I calculated the elastic constant C12, mean nearest-neighbour distance and maximum zone-centre phonon frequency without LO shift of 12 crystals of space group R-3m with LDA, using GPAW 26.7.0, and collected the results in the table below. Unlike the other columns, the mean atomic mass needs no calculation beyond the formula.

```
crystal  mean atomic mass (u)  C12 (GPa)  mean nearest-neighbour distance (Å)  max. phonon at Γ, no LO shift (cm⁻¹)
CsBiS2                 101.50      22.46                                2.961                                253.84
AlAuO2                  63.99     112.82                                1.957                                716.98
Ba2PI                  108.13      18.28                                3.257                                211.26
NaTlF4                  50.56      66.96                                2.196                                452.68
SiGe                    50.36      47.95                                2.378                                474.22
LiYTe2                  87.76      22.47                                2.966                                230.02
NaYS2                   44.00      31.95                                2.734                                278.37
ScInN2                  46.95     124.50                                2.239                                597.86
RbScSe2                 72.09      25.12                                2.841                                275.83
LiAlSe2                 47.97      35.15                                2.579                                413.53
LiAlTe2                 72.28      27.03                                2.807                                348.87
V2CO                    32.47     205.13                                2.016                                796.49
```

I see a tendency for crystals with a higher maximum zone-centre phonon frequency without LO shift to have a higher elastic constant C12 too, with some exceptions. Against this tendency, the elastic constant C12 of CsBiS2 (22.46 GPa) is lower than that of LiYTe2 (22.47 GPa), although CsBiS2 has a higher maximum zone-centre phonon frequency without LO shift (253.84 cm⁻¹ against 230.02 cm⁻¹). The elastic constant C12 is highest for V2CO, at 205.13 GPa, and lowest for Ba2PI, at 18.28 GPa.